Table of mean nearest-neighbour distance and work function for films with (0001) faces

None of the numbers below were measured. The mean nearest-neighbour distance and work function of these 14 films with (0001) faces were calculated with LDA in the unnamed code.

| crystal | crystal structure | film | mean nearest-neighbour distance (Å) | work function (eV) |
|---|---|---|---|---|
| Ti2O3(0001) | R-3c | 6.9 Å | 1.891 | 3.397 |
| Mg3Mn3Ir2(0001) | – | 8 Å, Mg at the surface | 2.414 | 4.317 |
| TaAlGe(0001) | – | 9 Å, Al at the surface | 2.614 | 4.387 |
| MoSn2(0001) | P6_222 | 7.4 Å | 2.774 | 4.447 |
| Te(0001) | P3_121 | 10.0 Å | 2.793 | 4.594 |
| TaGe2(0001) | – | 9 Å, Ge at the surface | 2.586 | 4.615 |
| TaSiGe(0001) | – | 9 Å, Si at the surface | 2.530 | 4.647 |
| TaGeAs(0001) | – | 9 Å, As at the surface | 2.613 | 4.691 |
| InMo3Se3(0001) | P6_3/m | 11.1 Å | 2.624 | 4.715 |
| Mn3Al3Ir2(0001) | – | 8 Å, Al at the surface | 2.437 | 4.816 |
| Ag(0001) | P6_3/mmc | 16.5 Å | 2.816 | 4.860 |
| Ru3Mo(0001) | P6_3/mmc | 8.6 Å | 2.528 | 5.027 |
| Mn3Ir(0001) | – | 8 Å, Mn at the surface | 2.332 | 5.332 |
| Co(0001) | hcp | 9.9 Å | 2.377 | 5.395 |

Co(0001) has the largest work function in the table, at 5.395 eV, and Ti2O3(0001) the smallest, at 3.397 eV. Whatever the work function, the mean nearest-neighbour distance seems to go its own way in this table.